**A table of density and volume per atom for crystals that contain oxygen**

Here we summarize MACE-MPA-0 calculations in MACE of the density and volume per atom for 12 crystals that contain oxygen. The mean atomic mass is included for reference and follows from the formula, not from any calculation.

```
crystal,structure,density (g/cm³),mean atomic mass (u),volume per atom (Å³)
BaHf3O6,R3m,9.31,76.9,13.715
WBi2O6,Cmce,9.05,77.5,14.219
CuPbSO,Pmmm,7.12,79.7,18.601
Sm2TiAlO6,P4/mmm,6.95,47.2,11.266
La2ZnNiO6,R-3,6.91,49.8,11.968
InCuGeSnO6,R3,6.50,46.6,11.899
Sr2RuSnO6,P4/mmm,6.13,49.1,13.291
Mg4HgO5,R-3m,5.90,37.8,10.631
LaYMgO4,Aem2,5.59,45.2,13.416
RuWO5,I4mm,4.90,52.1,17.667
VO2,I4_1/amd,3.97,27.6,11.554
Ca2SiO4,P-3m1,3.04,24.6,13.439
```

- On the whole, a larger volume per atom goes with a higher mean atomic mass, but not in every case.
- The trend does not hold for Ca2SiO4 and Sm2TiAlO6. With 13.439 Å³ against 11.266 Å³, Ca2SiO4 has the larger volume per atom, and still its mean atomic mass, at 24.6 u, is lower than that of Sm2TiAlO6, at 47.2 u.
- The volume per atom of Sr2RuSnO6 (13.291 Å³) is close to that of Ca2SiO4 (13.439 Å³), yet their mean atomic mass differs clearly, at 49.1 u and 24.6 u.
- The volume per atom spans from 10.631 Å³ for Mg4HgO5 to 18.601 Å³ for CuPbSO.